Tabulated are calculated band gap and density (HISS, the unnamed code) for 9 crystals of space group P-4m2.

```json
[
  {"crystal": "Al2AsP", "band gap (eV)": 2.20, "density (g/cm³)": 3.1},
  {"crystal": "Zn2SeO", "band gap (eV)": 2.05, "density (g/cm³)": 5.7},
  {"crystal": "MgHgTe2", "band gap (eV)": 1.71, "density (g/cm³)": 5.9},
  {"crystal": "SiGe2Sn", "band gap (eV)": 0.88, "density (g/cm³)": 5.0},
  {"crystal": "Ti2NiPtGe2", "band gap (eV)": 0.58, "density (g/cm³)": 8.6},
  {"crystal": "In2Ni2SnSb", "band gap (eV)": 0.00, "density (g/cm³)": 8.4},
  {"crystal": "In2Ag2SnSb", "band gap (eV)": 0.00, "density (g/cm³)": 7.6},
  {"crystal": "In2Cu2SnSb", "band gap (eV)": 0.00, "density (g/cm³)": 7.6},
  {"crystal": "In2Au2SnSb", "band gap (eV)": 0.00, "density (g/cm³)": 9.8}
]
```

Among these crystals, In2Au2SnSb shows the highest density and Al2AsP the lowest, with 9.8 g/cm³ and 3.1 g/cm³. A larger band gap tends to go with a lower density. An exception is Ti2NiPtGe2: its band gap is larger than that of In2Ag2SnSb (0.58 eV against 0.00 eV), yet its density is higher (8.6 g/cm³ against 7.6 g/cm³). The mean density is 8.3 g/cm³ for the 4 crystals that contain indium and 5.7 g/cm³ for all others.